Crystals of space group Cm: band gaps

The table below lists the band gaps of 10 crystals of space group Cm, calculated with PW91 in GPAW. The crystal structures had been relaxed with PBE before these calculations. We did not compute the mean atomic mass. It was obtained from the chemical formula.

```
crystal     mean atomic mass (u)  band gap (eV)
ScInO3                        42          2.263
InAlN2                        42          1.416
SiGe                          50          0.523
ScInSe3                       79          0.541
Nb3W3C5                       81          0.000
Ge3Sn                         84          0.000
AlGa4Sb4As                    87          0.000
Cd8Te3Se5                    105          0.374
Hg2TeS                       140          0.000
Hg5Te3Se2                    154          0.000
```

For the 3 crystals that contain indium, the mean band gap came to 1.407 eV, compared with 0.128 eV for the others. On the whole, the mean atomic mass tended to be lower where the band gap was larger. An exception to this was found in Cd8Te3Se5 compared with Nb3W3C5: 0.374 eV against 0.000 eV for the band gap, which is larger for Cd8Te3Se5, but 105 u against 81 u for the mean atomic mass, which is higher for Cd8Te3Se5.